In the table below are the volume per atom, band gap, density and formation energy of 16 crystals that contain carbon. These values were not taken from elsewhere but calculated by us with HSE06 in VASP 6.6.1.

| crystal | structure | volume per atom (Å³) | band gap (eV) | density (g/cm³) | formation energy (eV/atom) |
|---|---|---|---|---|---|
| Al4CSN2 | I-42m | 12.6 | 1.82 | 2.977 | −0.97 |
| TiTa3C4 | Pm-3m | 10.8 | 0.00 | 12.324 | −0.85 |
| ZrTa3C4 | Pm-3m | 11.4 | 0.00 | 12.441 | −0.81 |
| GaSiCN | P3m1 | 10.7 | 4.17 | 4.800 | −0.49 |
| Mg3ZnC4N8 | C2 | 13.9 | 5.15 | 2.227 | −0.49 |
| Ta3MoC4 | Pm-3m | 10.8 | 0.00 | 13.209 | −0.49 |
| Ta3WC4 | Pm-3m | 10.8 | 0.00 | 14.898 | −0.46 |
| AlIn2Si3C3N3 | P31m | 11.7 | 3.38 | 4.940 | −0.37 |
| Mg2HgC3N6 | C2/m | 11.9 | 2.67 | 4.290 | −0.27 |
| TaC | zinc blende | 13.8 | 0.00 | 11.587 | −0.17 |
| Ca5Mg3C16 | Fmmm | 15.7 | 3.28 | 2.054 | 0.15 |
| Ca3Mg5C16 | Fmmm | 14.5 | 3.26 | 2.066 | 0.25 |
| CN | Pnnm | 6.1 | 5.37 | 3.554 | 0.30 |
| Zn2P3C2N | Cc | 21.1 | 1.73 | 2.572 | 0.35 |
| ZnP2C | I-42d | 24.9 | 1.58 | 2.326 | 0.50 |
| HgCN2 | R-3m | 14.2 | 1.80 | 7.030 | 0.52 |

Looking across the table, the band gap and the density mostly move in opposite directions, so that a larger band gap usually comes with a lower density. This tendency does not hold everywhere. AlIn2Si3C3N3 has a larger band gap than ZnP2C (3.38 eV against 1.58 eV), yet its density of 4.940 g/cm³ is higher than the 2.326 g/cm³ of ZnP2C.